Worked example: minimum direct gap, electron affinity, surface energy and ionisation energy of films that contain zinc

Here are 11 films that contain zinc together with their minimum direct gap, electron affinity, surface energy and ionisation energy. These values are calculated, not measured: the method is PBEsol, and the program is GPAW.

| crystal | crystal structure | film | minimum direct gap (eV) | electron affinity (eV) | surface energy (J/m²) | ionisation energy (eV) |
|---|---|---|---|---|---|---|
| Zn2GeSn2O8(100) | C2/m | 10.4 Å | 1.980 | 5.3 | 0.282 | 7.30 |
| ZnCd2Te2Se(010) | Imm2 | 4.4 Å | 1.531 | 3.7 | 0.268 | 5.24 |
| MgZn5O6(100) | C2 | 14.5 Å | 1.269 | 4.9 | 1.067 | 6.14 |
| ZnCd3Te4(010) | Cm | 4.5 Å | 2.377 | 3.2 | 0.224 | 5.57 |
| MgZnCd2S4(11-20) | P3m1 | 6.0 Å | 2.340 | 3.8 | 0.464 | 6.10 |
| Zn3SeS2(100) | Imm2 | 7.7 Å | 2.273 | 3.7 | 0.476 | 5.93 |
| ZnGa2S4(101) | I-42m | 14.0 Å | 1.850 | 4.4 | 0.641 | 6.28 |
| ZnSiO3(100) | C2/m | 11.8 Å | 1.522 | 4.9 | 1.717 | 6.42 |
| LuZnCuAs2(11-20) | P3m1 | 4.0 Å | 1.248 | 3.5 | 0.810 | 4.59 |
| Zn2CdO3(010) | Imm2 | 20.0 Å | 0.454 | 5.7 | 0.971 | 6.12 |
| NaZnF3(001) | Pnma | 8.1 Å | 3.678 | 3.6 | 0.499 | 7.24 |

Now compare surface energy with minimum direct gap. On the whole, the crystals with a higher surface energy are the ones whose minimum direct gap is smaller. A departure from this is found for NaZnF3(001) and ZnCd2Te2Se(010). Although the surface energy of NaZnF3(001) is higher (0.499 J/m² versus 0.268 J/m²), its minimum direct gap is larger (3.678 eV versus 1.531 eV).